## Calculated volume per atom and density for a set of crystals of two elements

This table gives calculated values of the volume per atom and density for 7 crystals of two elements. The calculations used PBE and were carried out in VASP 6.6.1. The mean atomic mass requires no calculation of the crystal, since it is fixed by the chemical formula.

| crystal | volume per atom (Å³) | mean atomic mass (u) | density (g/cm³) |
|---|---|---|---|
| Ni3O (Fm-3m) | 10.49 | 48.02 | 7.6 |
| PtB (NiAs type) | 11.82 | 102.95 | 14.5 |
| Zn3O (Pm-3n) | 13.73 | 53.03 | 6.4 |
| BBi (P6_3/mmc) | 21.24 | 109.89 | 8.6 |
| ZnSe4 (Im-3m) | 23.29 | 76.25 | 5.4 |
| CaAu4 (Cmmm) | 32.81 | 165.59 | 8.4 |
| BiTe (WC type) | 33.07 | 168.29 | 8.4 |

Crystals with a higher mean atomic mass generally have a larger volume per atom as well, although the relation is not strict. A counterexample is provided by PtB and Zn3O. With a mean atomic mass of 102.95 u, PtB exceeds the 53.03 u of Zn3O in this respect, yet its volume per atom is smaller: 11.82 Å³, as opposed to 13.73 Å³ for Zn3O. The volume per atom ranges from 10.49 Å³ for Ni3O to 33.07 Å³ for BiTe.